**Calculated volume per atom, density and formation energy of crystals that contain tungsten**

The table below lists the volume per atom, density and formation energy of 10 crystals that contain tungsten, all calculated with optB88-vdW in CP2K 2026.2.

```json
[
  {"crystal": "WSnTe4", "structure": "Imma", "volume per atom (Å³)": 33.70, "density (g/cm³)": 6.677, "formation energy (eV/atom)": -0.0071},
  {"crystal": "NbWSe3S", "structure": "P3m1", "volume per atom (Å³)": 21.43, "density (g/cm³)": 7.047, "formation energy (eV/atom)": -0.7905},
  {"crystal": "WSnTe4", "structure": "P3m1", "volume per atom (Å³)": 31.22, "density (g/cm³)": 7.207, "formation energy (eV/atom)": 0.1564},
  {"crystal": "NbW3Se3S5", "structure": "P3m1", "volume per atom (Å³)": 19.88, "density (g/cm³)": 7.250, "formation energy (eV/atom)": -0.8921},
  {"crystal": "ReWS4", "structure": "Pm", "volume per atom (Å³)": 18.82, "density (g/cm³)": 7.327, "formation energy (eV/atom)": -0.8065},
  {"crystal": "W2Te3S", "structure": "P3m1", "volume per atom (Å³)": 24.49, "density (g/cm³)": 8.844, "formation energy (eV/atom)": -0.1788},
  {"crystal": "ScHfVW2Mo", "structure": "Cm", "volume per atom (Å³)": 17.77, "density (g/cm³)": 11.494, "formation energy (eV/atom)": -0.0621},
  {"crystal": "WMoC", "structure": "I4_1md", "volume per atom (Å³)": 12.45, "density (g/cm³)": 12.978, "formation energy (eV/atom)": -0.0851},
  {"crystal": "Nb2W3", "structure": "I4/mmm", "volume per atom (Å³)": 16.85, "density (g/cm³)": 14.535, "formation energy (eV/atom)": -0.0350},
  {"crystal": "Ta2NbW3", "structure": "Cmm2", "volume per atom (Å³)": 17.04, "density (g/cm³)": 16.342, "formation energy (eV/atom)": -0.0235}
]
```

The largest volume per atom in the table belongs to WSnTe4 (Imma) (33.70 Å³), the smallest to WMoC (12.45 Å³). Crystals with a larger volume per atom tend to have a lower density, although the trend is not without exceptions. W2Te3S and NbW3Se3S5 go against this trend. W2Te3S has the larger volume per atom of the two (24.49 Å³ against 19.88 Å³), yet its density, 8.844 g/cm³, is higher than that of NbW3Se3S5, 7.250 g/cm³. The higher density of W2Te3S compared with NbW3Se3S5 may seem surprising, given that W2Te3S has the larger volume per atom. The explanation lies entirely in the mean atomic mass, which is 130.42 u for W2Te3S and only 86.80 u for NbW3Se3S5. Density is this mass divided by the volume per atom, and here the difference in mass wins. The mean volume per atom is 29.80 Å³ for the 3 crystals that contain tellurium and 17.75 Å³ for all other crystals in the table.